# Calculated electron–phonon coupling constant and Fermi velocity of crystals that contain nitrogen

This table summarizes calculated values of electron–phonon coupling constant and Fermi velocity for 7 crystals that contain nitrogen. Each value comes from r2SCAN, as implemented in the unnamed plane-wave code.

```
crystal         electron–phonon coupling λ  mean Fermi velocity (×10⁵ m/s)
Hf2CN (R-3m)                         0.464                           9.379
NbMoN (P3m1)                         1.573                           5.698
InCd2N (R-3m)                        0.747                           5.368
VWN2 (P-6m2)                         0.530                           4.382
TiTaN2 (P-6m2)                       0.604                           3.824
TiNbN2 (Pmm2)                        0.514                           2.868
NbN (Cm)                             0.554                           2.820
```

Within this table, the electron–phonon coupling constant and the Fermi velocity show no clear relation to each other. The largest electron–phonon coupling constant in the table belongs to NbMoN (1.573), and the smallest to Hf2CN (0.464).